### Table of crystals that contain nitrogen with their formation energy and volume per atom

The following table collects calculated formation energy and volume per atom for 10 crystals that contain nitrogen. We obtain them with PBEsol in Quantum ESPRESSO.

| crystal | formation energy (eV/atom) | volume per atom (Å³) |
|---|---|---|
| GaB2SbN4 (Amm2) | -0.035 | 9.8 |
| V4Ni4N (Imm2) | -0.163 | 11.0 |
| Hf2Ru3N5 (I4/mmm) | -0.478 | 10.4 |
| Li2TaNb3In2N8 (C222) | -0.709 | 10.6 |
| Hf3WMo2N6 (P-62m) | -1.031 | 10.6 |
| Ca3PN (Pm-3m) | -1.114 | 20.3 |
| Y2AlGaN4 (I-4) | -1.224 | 12.8 |
| HfNb3N4 (Pm-3m) | -1.390 | 10.7 |
| YSc2GaN4 (I-4m2) | -1.430 | 11.7 |
| Ti3CN2 (C2/c) | -1.649 | 9.5 |

The volume per atom ranges from 9.5 Å³ for Ti3CN2 to 20.3 Å³ for Ca3PN. The volume per atom does not follow the formation energy in any clear way here.